For 9 crystals of space group P3m1, the maximum zone-centre phonon frequency without LO shift, density and minimum direct gap given in the table were obtained from PBE calculations performed with VASP 6.6.1.

| crystal | max. phonon at Γ, no LO shift (cm⁻¹) | density (g/cm³) | minimum direct gap (eV) |
|---|---|---|---|
| B3SbP2 | 781.53 | 4.3 | 1.5 |
| ZnCd3Se4 | 208.91 | 5.3 | 0.6 |
| ScBN2 | 1062.23 | 3.4 | 2.1 |
| AlGa2As2P | 414.34 | 4.2 | 0.8 |
| MgS | 410.01 | 2.0 | 3.4 |
| YGaSb2 | 185.15 | 4.6 | 0.3 |
| CuAgBr2 | 156.42 | 5.1 | 0.4 |
| MgCd2Te3 | 247.06 | 4.9 | 1.0 |
| ZnGeO2 | 514.76 | 4.5 | 0.5 |

The minimum direct gap tends to decrease as the density increases, so that crystals whose density is higher mostly show a smaller minimum direct gap. For ZnCd3Se4 and YGaSb2 the tendency does not hold. With 5.3 g/cm³, the density of ZnCd3Se4 is higher than the 4.6 g/cm³ of YGaSb2, yet its minimum direct gap, 0.6 eV, is larger than 0.3 eV.